## Crystals of two elements: density, maximum zone-centre phonon frequency without LO shift and volume per atom

Here we look at 17 crystals of two elements. Their density, maximum zone-centre phonon frequency without LO shift and volume per atom were calculated with EAM, using LAMMPS 22 Jul 2025, and are collected in the table. The mean atomic mass in the table is simply derived from the formula of each crystal.

| crystal | structure | density (g/cm³) | max. phonon at Γ, no LO shift (cm⁻¹) | mean atomic mass (u) | volume per atom (Å³) |
|---|---|---|---|---|---|
| TaW | Cmmm | 18.066 | 198.51 | 182 | 16.77 |
| TaW3 | Ama2 | 17.828 | 261.75 | 183 | 17.06 |
| Ta5W3 | Cmm2 | 17.692 | 207.44 | 182 | 17.08 |
| AgW2 | Fmmm | 15.635 | 199.66 | 159 | 16.84 |
| Ag2W3 | Fmmm | 15.196 | 222.83 | 153 | 16.77 |
| Ta4Ag | I4/mmm | 15.171 | 156.19 | 166 | 18.21 |
| Co3Pt2 | P-3m1 | 14.593 | 314.68 | 113 | 12.90 |
| Ta3Mo5 | Pmmm | 12.967 | 248.93 | 128 | 16.37 |
| Ta2Mo5 | I4/mmm | 12.333 | 232.80 | 120 | 16.19 |
| AgMo | Cmme | 10.094 | 250.20 | 102 | 16.76 |
| Ni2Pd | I4/mmm | 10.006 | 251.07 | 75 | 12.38 |
| AgMo | R-3m | 9.723 | 190.67 | 102 | 17.41 |
| AlAg7 | Fm-3m | 9.572 | 228.88 | 98 | 16.96 |
| TiMo3 | R-3m | 8.708 | 311.36 | 84 | 16.01 |
| CoCu3 | Fm-3m | 8.486 | 237.64 | 62 | 12.21 |
| AlAg | CsCl type | 6.256 | 199.97 | 67 | 17.90 |
| Al5Cu | Cmmm | 3.822 | 407.10 | 33 | 14.37 |

Here the maximum zone-centre phonon frequency without LO shift and the volume per atom tend to move in opposite directions. Check TaW3 and Ta2Mo5 for yourself. TaW3 has the higher maximum zone-centre phonon frequency without LO shift (261.75 cm⁻¹, against 232.80 cm⁻¹ for Ta2Mo5), yet its volume per atom (17.06 Å³) is larger than that of Ta2Mo5 (16.19 Å³). The volume per atom ranges from 12.21 Å³ for CoCu3 up to 18.21 Å³ for Ta4Ag.